Using PET-MAD-S 1.6+D3(BJ) in UPET 0.3.1, we calculated the density and volume per atom of 8 crystals of three elements, and the results are collected in the table below. Mean atomic masses come straight from the formulae rather than from the calculations.

| crystal | density (g/cm³) | volume per atom (Å³) | mean atomic mass (u) |
|---|---|---|---|
| InAgO2 (R-3m) | 7.26 | 14.6 | 63.67 |
| KTaO3 (cubic perovskite) | 7.04 | 12.6 | 53.61 |
| NaInSe2 (R-3m) | 5.24 | 23.4 | 73.94 |
| MgCd2Te3 (I-4m2) | 5.14 | 34.0 | 105.32 |
| ScGaO3 (R3c) | 5.12 | 10.6 | 32.54 |
| CaPbI4 (P2/m) | 5.05 | 41.3 | 125.81 |
| SiGe2Sn (P3m1) | 4.88 | 24.8 | 73.01 |
| Al2InP3 (P3m1) | 3.31 | 21.9 | 43.62 |

Where the mean atomic mass is higher, the volume per atom is usually larger as well. The comparison of InAgO2 with Al2InP3 goes against the trend. With 63.67 u to 43.62 u, InAgO2 has the higher mean atomic mass, but with 14.6 Å³ to 21.9 Å³, its volume per atom is the smaller of the two. Averaged over the 3 crystals that contain oxygen, the volume per atom is 12.6 Å³. For the others, it is 29.1 Å³. CaPbI4 has the largest volume per atom in the table, 41.3 Å³, and ScGaO3 the smallest volume per atom, 10.6 Å³.